Crystals of space group P4/nmm that contain silicon and their lattice parameter c, elastic constant C13 and mean nearest-neighbour distance

This page gathers lattice parameter c, elastic constant C13 and mean nearest-neighbour distance for 12 crystals of space group P4/nmm that contain silicon. None of these numbers are measured. They come from PET-OMAD-S calculations run in UPET.

```
crystal    c (Å)  C13 (GPa)  mean nearest-neighbour distance (Å)
LiBe2SiGe  10.05       29.8                               2.3612
NbAgSi2     9.18       96.8                               2.6227
HfRhSiP     8.94       98.8                               2.5403
TaSiBi      8.37       89.2                               2.7276
CaSiBN      7.90       48.3                               1.8491
TaSiAs      7.85      104.5                               2.5959
SrMgSi      7.46       25.3                               2.9431
ZrTaSi      7.36       86.4                               2.7301
HfTaSi      7.29       91.0                               2.7059
ZrSiO       7.26       76.6                               2.2295
MgAlSi      6.85       51.7                               2.6420
AlAgSi      6.48       66.0                               2.5172
```

The elastic constant C13 ranges from 25.3 GPa for SrMgSi up to 104.5 GPa for TaSiAs. We do not see any clear link between elastic constant C13 and lattice parameter c for these crystals. The 4 crystals that contain tantalum have a mean elastic constant C13 of 92.8 GPa. For the others the mean is 61.7 GPa. A calculated crystal is not always one that can be made. Some of the crystals here exist only on paper, and calculations like these cannot settle the question.